Surface energy relative to the bulk and H2, minimum direct gap and electron affinity of films that contain silicon

Here we turn to 15 films that contain silicon. Their surface energy relative to the bulk and H2, minimum direct gap and electron affinity, as calculated with PBE in GPAW 26.7.0, are listed in the table that follows.

```
crystal	crystal structure	film	surface energy against bulk and H2 (J/m²)	minimum direct gap (eV)	electron affinity (eV)
SiC(10-10)	wurtzite	5.4 Å, H-capped	-0.06	3.5	1.627
Si5Sn(11-20)	P3m1	6.0 Å, H-capped	0.09	1.5	3.380
Si2GeSn(11-20)	R3m	8.2 Å, H-capped	0.12	1.1	3.479
Si5Ge(100)	Imm2	7.8 Å, H-capped	0.17	1.2	3.520
Si3Ge(010)	P2_1/m	3.9 Å, H-capped	0.18	3.1	2.750
Si2Ge(001)	C2/m	11.5 Å, H-capped	0.19	1.1	3.618
Si2Sn(100)	I-4m2	4.1 Å, H-capped	0.20	1.3	3.532
Si3GeSn2(010)	Cm	4.1 Å, H-capped	0.21	1.8	3.166
SiGe2(100)	C2/m	18.0 Å, H-capped	0.26	0.9	3.658
SiGe(0001)	R-3m	19.4 Å, H-capped	0.28	0.9	3.775
SiGe5(11-20)	P3m1	4.0 Å, H-capped	0.28	2.1	3.091
SiGe3(11-20)	P3m1	8.0 Å, H-capped	0.29	1.6	3.341
SiGe2Sn(110)	I-42d	4.2 Å, H-capped	0.31	2.0	3.193
Si7Ge(010)	Cmm2	14.2 Å, H-capped	0.43	0.7	3.949
SiGe4(001)	C2/m	11.0 Å, H-capped	0.53	1.2	3.584
```

The minimum direct gap is largest for SiC(10-10), where it reaches 3.5 eV, and smallest for Si7Ge(010), where it comes to 0.7 eV. In most cases, a crystal with a larger minimum direct gap has a smaller electron affinity, though this should be read as a tendency rather than a strict rule. Si2Sn(100) is one case that doesn't fit. Its minimum direct gap of 1.3 eV is larger than the 1.1 eV of Si2GeSn(11-20). Its electron affinity of 3.532 eV is larger than the 3.479 eV of Si2GeSn(11-20).